# Zirconium-doped crystals, calculated change in volume per atom, density of states near the Fermi level and substitution energy

Below are change in volume per atom, density of states near the Fermi level and substitution energy of 11 zirconium-doped crystals. All values were calculated with r2SCAN in VASP 6.6.1.

```
crystal	crystal structure	defect	change in volume (%)	DOS within 0.4 eV of the Fermi level (states/eV per atom)	substitution energy (eV)
LaB6	Pm-3m	Zr-doped, cell of 28 atoms	-0.9	0.13	3.3
TaNbCo6	Fm-3m	Zr-doped, cell of 32 atoms	0.8	0.87	0.4
TiMo	CsCl type	Zr-doped, cell of 32 atoms	1.2	1.47	0.3
Ti3CN2	P-3m1	Zr-doped, cell of 24 atoms	2.5	0.36	0.3
Hf2NbCN2	P3m1	Zr-doped, cell of 24 atoms	0.4	0.28	0.1
HfB2	P6/mmm	Zr-doped, cell of 24 atoms	0.5	0.10	0.1
Hf3TiN4	Pmmm	Zr-doped, cell of 32 atoms	0.4	0.33	0.1
ScN	rock salt	Zr-doped, cell of 32 atoms	0.2	0.07	-0.2
TiAl3	Cu3Au type	Zr-doped, cell of 32 atoms	1.3	0.50	-0.3
TaC	NiAs type	Zr-doped, cell of 36 atoms	0.9	0.34	-0.3
YB2	P6/mmm	Zr-doped, cell of 24 atoms	-2.1	0.27	-1.0
```

- Crystals with a larger change in volume per atom mostly have a higher density of states near the Fermi level, with some exceptions.
- Zr-doped Ti3CN2 and Zr-doped TaNbCo6 go against this: Zr-doped Ti3CN2 has the larger change in volume per atom (2.5 % against 0.8 %) but the lower density of states near the Fermi level (0.36 states/eV per atom against 0.87 states/eV per atom).
- The same holds for Zr-doped HfB2 and Zr-doped YB2, with 0.5 % and −2.1 % for change in volume per atom, and 0.10 states/eV per atom and 0.27 states/eV per atom for density of states near the Fermi level. So Zr-doped HfB2 combines the larger change in volume per atom with the lower density of states near the Fermi level.
- The 3 crystals that contain boron have a mean change in volume per atom of −0.8 %, the rest 1.0 %.

Neutral defects only. Energies assume exchange of atoms with the pure elements.